## Calculated formation energies, crystals of four elements

For 12 crystals of four elements, the formation energies were calculated with PBE using Quantum ESPRESSO. The results are tabulated below. Mean atomic mass was not a result of the runs. It was worked out from each formula.

| crystal | structure | formation energy (eV/atom) | mean atomic mass (u) |
|---|---|---|---|
| Sr2CaMgF8 | I4/mmm | -3.732 | 33 |
| Li2Ti3NbO8 | R-3m | -2.726 | 27 |
| Y2Sc4AlN7 | R3m | -1.669 | 34 |
| Al5As2P2N | R3m | -0.487 | 36 |
| TiNiPd2Si4 | Pm | -0.432 | 54 |
| Ni3PdSi3Ge | Pm | -0.429 | 55 |
| Al2Ga3As4P | Cm | -0.417 | 59 |
| Al3InAs2N2 | P3m1 | -0.345 | 47 |
| Cu2SiPbSe4 | I-4 | -0.258 | 85 |
| AlGa3In4N8 | P-4 | -0.256 | 50 |
| GaInBiP | P3m1 | 0.030 | 106 |
| Si3GeSn2C4 | P3m1 | 0.482 | 44 |

The table showed a tendency for the formation energy to be higher in crystals whose mean atomic mass was higher. Against this tendency, the formation energy of Al2Ga3As4P (-0.417 eV/atom) was lower than that of Si3GeSn2C4 (0.482 eV/atom), even though Al2Ga3As4P had the higher mean atomic mass (59 u against 44 u).